Values of substitution energy, distance to the site's neighbours and change in volume per atom are given for 14 lanthanum-doped crystals. All were calculated with SevenNet-l3i5 in SevenNet.

```
crystal    crystal structure                                                               defect  substitution energy (eV)  mean distance to neighbours (Å)  change in volume (%)
HfSiC2                  P3m1                                           La-doped, cell of 48 atoms                     2.215                           2.3918                  1.83
HfNb3O6                  R-3                                           La-doped, cell of 40 atoms                     0.820                           2.3617                  2.82
Lu2Al8Co              P4/mmm                                           La-doped, cell of 33 atoms                     0.476                           3.0543                  2.30
Y2O3                    R-3c                                           La-doped, cell of 30 atoms                     0.342                           2.4421                  1.40
MgZn2O3               Cmc2_1                                           La-doped, cell of 24 atoms                     0.192                           2.2783                  6.23
YMg                CsCl type                                           La-doped, cell of 32 atoms                     0.035                           3.3386                  0.78
ScTaO4                  C2/c                                           La-doped, cell of 24 atoms                     0.011                           2.4481                  5.67
Ca2Ge                 I4/mmm  La-doped, +1.5% biaxial strain in the (001) plane, cell of 24 atoms                    −0.197                           3.1314                  0.37
YSb              zinc blende                                           La-doped, cell of 32 atoms                    −0.329                           3.1269                  0.56
CaH2CClO3               C2/m                                           La-doped, cell of 32 atoms                    −0.958                           2.5646                  3.48
Ba4Ta2O9              P6_3/m                                           La-doped, cell of 30 atoms                    −1.079                           2.3973                 −2.92
GdO              zinc blende                                           La-doped, cell of 32 atoms                    −1.192                           2.7759                 −1.40
BaTiO3                   R3m   La-doped, −1% biaxial strain in the (0001) plane, cell of 35 atoms                    −1.352                           2.7877                 −1.04
BaRh2            cubic Laves                                           La-doped, cell of 24 atoms                    −1.580                           3.2689                 −1.22
```

- The highest substitution energy in the table belongs to La-doped HfSiC2 (2.215 eV), the lowest substitution energy to La-doped BaRh2 (−1.580 eV).
- A larger change in volume per atom mostly goes with a higher substitution energy in this set.
- The tendency does not hold in every case. Compare La-doped MgZn2O3 and La-doped HfSiC2: the former has the larger change in volume per atom (6.23 % against 1.83 %), but its substitution energy is lower (0.192 eV against 2.215 eV).
- Splitting the table into the 3 crystals that contain barium and the rest gives a mean substitution energy of −1.337 eV for the first group and 0.129 eV for the second.

The defects considered carry no charge. Atoms added or removed are exchanged with the pure elements.